### Crystals of two elements: calculated mean nearest-neighbour distance, formation energy and density

The table lists the mean nearest-neighbour distance, formation energy and density of 10 crystals of two elements, which we calculate with r2SCAN in GPAW.

```
crystal               mean nearest-neighbour distance (Å)  formation energy (eV/atom)  density (g/cm³)
Cs2Se (antifluorite)                                3.659                     -1.2874            3.796
LiCl (wurtzite)                                     2.373                     -2.0564            1.708
Ga2Au (antifluorite)                                2.645                     -0.2489            9.806
VPt2 (Immm)                                         2.697                     -0.5809           16.809
AsTe (rock salt)                                    2.944                      0.1415            6.589
GeO2 (Cc)                                           1.749                     -1.6962            3.601
ZnTe (P6_3mc)                                       2.635                     -0.5710            5.671
IrSi (Pnma)                                         2.405                     -0.7184           12.907
Nb3Sn (Cu3Au type)                                  2.979                     -0.1381            8.826
ZnF2 (fluorite)                                     2.161                     -2.4445            5.522
```

The mean nearest-neighbour distance tends to rise with the formation energy: where the formation energy is higher, the mean nearest-neighbour distance is mostly larger too. Ga2Au and Cs2Se go against this tendency: Ga2Au has the higher formation energy (-0.2489 eV/atom against -1.2874 eV/atom), yet its mean nearest-neighbour distance is smaller, 2.645 Å against 3.659 Å. ZnF2 gives the lowest formation energy we find in this table, -2.4445 eV/atom, while AsTe gives the highest formation energy, 0.1415 eV/atom.